The table below lists the band gap and mean nearest-neighbour distance of 7 films that contain iodine, calculated with LDA in CP2K.

| crystal | crystal structure | film | band gap (eV) | mean nearest-neighbour distance (Å) |
|---|---|---|---|---|
| CsI(001) | – | 8 Å, Cs at the surface | 3.872 | 3.67 |
| RbI(001) | – | 8 Å, Rb at the surface | 3.625 | 3.49 |
| KI(001) | – | 8 Å, K at the surface | 3.584 | 3.31 |
| TlI(001) | – | 8 Å, Tl at the surface | 2.881 | 3.10 |
| Ca2IN(11-20) | R-3m | 3.8 Å | 1.444 | 2.45 |
| In2IBr(010) | Amm2 | 9.3 Å | 1.307 | 3.01 |
| La2Ni2I(11-20) | P-6m2 | 8.1 Å | 0.000 | 2.69 |

Of all crystals in the table, CsI(001) has the largest band gap (3.872 eV), and La2Ni2I(11-20) has the smallest band gap (0.000 eV). If you compare the band gap and the mean nearest-neighbour distance column, you will see that a larger band gap mostly goes with a larger mean nearest-neighbour distance. Ca2IN(11-20) and In2IBr(010) go against this tendency. The band gap is 1.444 eV for Ca2IN(11-20) and 1.307 eV for In2IBr(010), so it is larger for Ca2IN(11-20), but the mean nearest-neighbour distance of Ca2IN(11-20) is smaller: 2.45 Å compared with 3.01 Å.